For 12 arsenic-doped crystals that contain tin, the following table gives the change in volume per atom, distance to the site's neighbours and substitution energy as calculated with PET-MAD-S 1.6 in UPET.

| crystal | crystal structure | defect | change in volume (%) | mean distance to neighbours (Å) | substitution energy (eV) |
|---|---|---|---|---|---|
| Mg6HgSn | P4/mmm | As-doped, cell of 32 atoms | -1.25 | 3.11 | -0.2 |
| Ag5HgSn2 | Pm | As-doped, cell of 32 atoms | -0.77 | 3.02 | 0.4 |
| In3Au2Sn | R3m | As-doped, cell of 24 atoms | -0.88 | 2.84 | 0.4 |
| AuSn | Cmcm | As-doped, −1.5% biaxial strain in the (11-20) plane, cell of 32 atoms | -0.64 | 2.81 | 0.6 |
| SiSn2 | Imma | As-doped, cell of 30 atoms | -1.08 | 2.70 | -0.1 |
| SiSn2Pb | P2_1/m | As-doped, cell of 32 atoms | -1.47 | 2.70 | -0.2 |
| Cu2SnBi | P-6m2 | As-doped, cell of 32 atoms | -1.01 | 2.64 | 0.3 |
| SiGeSn | P3m1 | As-doped, cell of 24 atoms | 0.29 | 2.62 | -0.1 |
| Si5GeSn2 | R3m | As-doped, cell of 48 atoms | 0.42 | 2.58 | 0.2 |
| Si3Sn | R3 | As-doped, cell of 24 atoms | -1.71 | 2.54 | 0.0 |
| SiSn | zinc blende | As-doped, cell of 32 atoms | -1.20 | 2.48 | 0.2 |
| Si4SnC5 | R3m | As-doped, cell of 40 atoms | 3.41 | 2.24 | 1.7 |

No crystal here goes above the distance to the site's neighbours of As-doped Mg6HgSn, which is 3.11 Å, or below that of As-doped Si4SnC5, which is 2.24 Å. In this table, the distance to the site's neighbours and the change in volume per atom show no clear relation to each other. All defects here are neutral. Their energies refer to atoms exchanged with the pure elements.